## Films that contain germanium: electron affinity, band gap and ionisation energy

The table lists 6 films that contain germanium with their electron affinity, band gap and ionisation energy. I calculated all values with WC in SIESTA. All calculations start from structures relaxed with r2SCAN.

```
crystal	crystal structure	film	electron affinity (eV)	band gap (eV)	ionisation energy (eV)
Ge3Sn(11-20)	P3m1	6.2 Å, H-capped	3.0	1.85	4.88
ZrGeO4(001)	I4_1/a	7.9 Å	3.5	3.77	7.31
Sc2Ge2Te4Se(010)	Cm	8.6 Å	3.9	0.91	4.81
GeSn4Te4Se(11-20)	R3m	8.7 Å	3.9	0.74	4.67
Ge2TeSe(010)	Cm	10.1 Å	4.1	0.85	4.91
Ge2Sb2Te5(010)	Cm	6.0 Å	3.8	0.79	4.55
```

I see a tendency for a higher ionisation energy to go with a larger band gap. It is not without exceptions. Compare GeSn4Te4Se(11-20) with Ge2Sb2Te5(010): GeSn4Te4Se(11-20) has the higher ionisation energy (4.67 eV versus 4.55 eV), but a band gap (0.74 eV) that is smaller than that of Ge2Sb2Te5(010) (0.79 eV). Mean band gap: 0.83 eV for the 3 crystals that contain selenium, 2.14 eV for all others. The band gap is largest for ZrGeO4(001) and smallest for GeSn4Te4Se(11-20), at 3.77 eV and 0.74 eV respectively.